Table of maximum zone-centre phonon frequency without LO shift, bulk modulus and minimum optical phonon frequency for crystals of space group Cm

The maximum zone-centre phonon frequency without LO shift, bulk modulus and minimum optical phonon frequency of 11 crystals of space group Cm follow. They were calculated with UPET 0.3.1, using PET-OMat-S.

```
crystal      max. phonon at Γ, no LO shift (cm⁻¹)  bulk modulus (GPa)  min. optical phonon at Γ (cm⁻¹)
NbW3Si7Ge                                     413              196.50                             98.1
Fe2NiPdB2                                     519              184.64                             93.0
TaNb5As3P3                                    384              175.55                            105.7
ZnCdCo2O4                                     510              116.19                             59.3
Ni3CuSn2Bi                                    227               95.80                             62.4
AlWMo2N4                                      818               85.11                             98.4
GaCuHg2Se3S                                   282               51.44                             31.4
Ga2InSbAs2                                    241               49.84                             54.5
AlInTlAs3                                     321               49.55                             40.7
Zn2CdHgTe4                                    163               37.40                             22.5
Ge2PbTe2Se                                    169               30.55                             30.7
```

In most cases a higher bulk modulus goes with a higher minimum optical phonon frequency. This is a tendency, not a law. Not every pair fits. For NbW3Si7Ge the bulk modulus is 196.50 GPa and the minimum optical phonon frequency is 98.1 cm⁻¹. For TaNb5As3P3 they are 175.55 GPa and 105.7 cm⁻¹. The minimum optical phonon frequency of NbW3Si7Ge is lower, although its bulk modulus is higher. The highest bulk modulus belongs to NbW3Si7Ge, at 196.50 GPa. The lowest bulk modulus belongs to Ge2PbTe2Se, at 30.55 GPa.